Crystals that contain tungsten: Poisson's ratio, Debye temperature, Young's modulus and density

For 12 crystals that contain tungsten I give here the Poisson's ratio, Debye temperature, Young's modulus and density. The values come from my own calculations with PET-OMAD-S, run in UPET 0.3.1.

| crystal | Poisson's ratio | elastic Debye temperature (K) | Young's modulus (GPa) | density (g/cm³) |
|---|---|---|---|---|
| W2MoS9 (Cmmm) | 0.2944 | 334 | 90.9 | 3.9 |
| TiNbAl12W2 (Pmmm) | 0.2332 | 508 | 204.0 | 5.7 |
| ZrCu2WO6 (R-3) | 0.3456 | 465 | 192.7 | 7.4 |
| ZnCdW2O8 (P2) | 0.3647 | 328 | 107.3 | 7.9 |
| ZrWSi2Ge2 (Amm2) | 0.2480 | 441 | 235.2 | 8.6 |
| Ti5Ru4W (P4/mmm) | 0.3109 | 414 | 228.5 | 9.6 |
| TiCu6W (Pmm2) | 0.3243 | 369 | 177.6 | 10.2 |
| WP (I4_1md) | 0.3251 | 385 | 259.2 | 12.5 |
| Ta3VW2C6 (P-6) | 0.2868 | 487 | 353.8 | 12.8 |
| WMoN2 (P-3m1) | 0.2571 | 618 | 522.2 | 12.9 |
| Ta5WN6 (Pmm2) | 0.2471 | 541 | 494.5 | 15.4 |
| PtW (Pmma) | 0.2933 | 357 | 380.6 | 20.9 |

I see a general tendency for the Debye temperature to be lower in crystals whose Poisson's ratio is higher. The tendency does not hold for ZrCu2WO6 and PtW: with 0.3456 the Poisson's ratio of ZrCu2WO6 is higher than the 0.2933 of PtW, while the Debye temperature of ZrCu2WO6, 465 K, is higher than that of PtW, 357 K. I also find the tendency broken by WP and W2MoS9. The Poisson's ratio of WP is higher, 0.3251 compared with 0.2944 for W2MoS9, but its Debye temperature is higher, at 385 K against 334 K. No crystal here exceeds the Poisson's ratio of ZnCdW2O8, which is 0.3647, and none falls below that of TiNbAl12W2, which is 0.2332.